# Crystals of two elements: density and volume per atom

For 10 crystals of two elements, the density and volume per atom were computed at the PET-OMAD-S+D3(BJ) level with UPET 0.3.1. The table gives the results. The mean atomic mass is not a result of the calculations. It follows directly from the formula.

| crystal | structure | density (g/cm³) | mean atomic mass (u) | volume per atom (Å³) |
|---|---|---|---|---|
| Ge3N4 | I-43d | 5.9 | 39.13 | 11.10 |
| SiC | P6_3/mmc | 2.2 | 20.05 | 15.43 |
| MoO2 | P6_3/mmc | 6.4 | 42.65 | 11.13 |
| BAs | zinc blende | 5.3 | 42.87 | 13.31 |
| BaCl2 | CdI2 type | 3.3 | 69.41 | 34.92 |
| Sb2S3 | R-3m | 5.1 | 67.94 | 22.32 |
| CO2 | Fddd | 3.0 | 14.67 | 8.06 |
| Ga3Fe | P4_2/mnm | 7.4 | 66.25 | 14.90 |
| LiC | Immm | 1.4 | 9.48 | 10.86 |
| MgSe | NiAs type | 4.4 | 51.64 | 19.48 |

- The table shows a tendency for the volume per atom to rise along with the mean atomic mass.
- MoO2 and SiC go against this tendency. MoO2 has the higher mean atomic mass (42.65 u against 20.05 u), yet its volume per atom, 11.13 Å³, is smaller than that of SiC, 15.43 Å³.
- The mean volume per atom is 11.45 Å³ for the 3 crystals that contain carbon and 18.17 Å³ for the remaining ones.
- Of all entries, BaCl2 has the largest volume per atom, 34.92 Å³, and CO2 the smallest, 8.06 Å³.